**Table of band gap and ionisation energy for sheets that contain lead**

Calculated band gap and ionisation energy of 9 sheets that contain lead. Method LDA, program GPAW 26.7.0. Prior structure relaxation: rev-vdW-DF2.

\begin{tabular}{lrrr}
\hline
crystal & form & band gap (eV) & ionisation energy (eV) \\
\hline
PbBi2Te4 & parallel, Te over a deeper Te & 0.52 & 5.264 \\
GePbPBr & single layer & 0.68 & 5.466 \\
PbSe & single layer & 1.12 & 4.724 \\
MgPbO2 & 4 layers & 1.93 & 4.569 \\
PbI2 & 4 layers & 2.16 & 6.072 \\
PbBr2 & 3 layers & 2.42 & 7.054 \\
PbHClO & 2 layers & 2.72 & 5.956 \\
PbCl2 & parallel, Cl over Pb & 2.82 & 7.176 \\
BaSn2PbF8 & 2 layers & 3.86 & 6.172 \\
\hline
\end{tabular}

Ionisation energy is highest for PbCl2 (7.176 eV) and lowest for MgPbO2 (4.569 eV). Crystals with a larger band gap mostly have a higher ionisation energy. For MgPbO2 the band gap is larger than for PbBi2Te4 (1.93 eV, 0.52 eV), but the ionisation energy is lower (4.569 eV, 5.264 eV).